**Defect formation energy and maximum shift of a host atom across point defects in crystals that contain gallium**

This table lists 12 point defects in crystals that contain gallium. For each one it gives the defect formation energy and maximum shift of a host atom. All values were calculated with SevenNet-0+D3(BJ) in SevenNet 0.13.0.

```json
[
  {"crystal": "GaInSb2", "crystal structure": "P3m1", "defect": "Ga interstitial, cell of 37 atoms", "defect formation energy (eV)": 1.006, "max. shift of a host atom (Å)": 2.74},
  {"crystal": "Al2GaInN4", "crystal structure": "Cm", "defect": "Ga interstitial, cell of 33 atoms", "defect formation energy (eV)": 5.359, "max. shift of a host atom (Å)": 1.39},
  {"crystal": "AlGa10InAs2P10", "crystal structure": "P1", "defect": "P interstitial, cell of 25 atoms", "defect formation energy (eV)": 0.890, "max. shift of a host atom (Å)": 0.83},
  {"crystal": "AlGaIn2AsP3", "crystal structure": "Amm2", "defect": "P vacancy (next to 1 Al, 1 Ga and 2 In), cell of 31 atoms", "defect formation energy (eV)": 2.305, "max. shift of a host atom (Å)": 0.53},
  {"crystal": "Ga8Sb2As3P3", "crystal structure": "Pm", "defect": "Ga vacancy (site 6 of 8), cell of 31 atoms", "defect formation energy (eV)": 1.643, "max. shift of a host atom (Å)": 0.53},
  {"crystal": "GaSb", "crystal structure": "zinc blende", "defect": "Ga vacancy, cell of 31 atoms", "defect formation energy (eV)": 1.073, "max. shift of a host atom (Å)": 0.32},
  {"crystal": "Sc3GaO6", "crystal structure": "R-3", "defect": "Sc vacancy (site 2 of 2), cell of 39 atoms", "defect formation energy (eV)": 12.477, "max. shift of a host atom (Å)": 0.27},
  {"crystal": "Al2Ga4InP7", "crystal structure": "R3m", "defect": "In-on-P antisite (site 3 of 7), cell of 42 atoms", "defect formation energy (eV)": 2.553, "max. shift of a host atom (Å)": 0.25},
  {"crystal": "AlGa5As4P2", "crystal structure": "Pm", "defect": "Al-on-P antisite (next to 1 Al and 3 Ga), cell of 24 atoms", "defect formation energy (eV)": 2.169, "max. shift of a host atom (Å)": 0.20},
  {"crystal": "Ga3SbAs2", "crystal structure": "P3m1", "defect": "F interstitial, cell of 37 atoms", "defect formation energy (eV)": -1.972, "max. shift of a host atom (Å)": 0.15},
  {"crystal": "Ga4Se3S", "crystal structure": "P3m1", "defect": "Ga-on-S antisite, −2.4% biaxial strain in the (0001) plane, cell of 32 atoms", "defect formation energy (eV)": 2.015, "max. shift of a host atom (Å)": 0.07},
  {"crystal": "Ga2NiS4", "crystal structure": "–", "defect": "Ni vacancy, sheet, cell of 27 atoms", "defect formation energy (eV)": 1.130, "max. shift of a host atom (Å)": 0.07}
]
```

Which crystal has the highest defect formation energy? That's the Sc vacancy in Sc3GaO6, at 12.477 eV. The lowest belongs to the F interstitial in Ga3SbAs2, at -1.972 eV. Sort by the defect formation energy and look at the maximum shift of a host atom. It jumps around. No clear relation. All defects here carry no charge. The energies assume atoms are exchanged with the pure elements.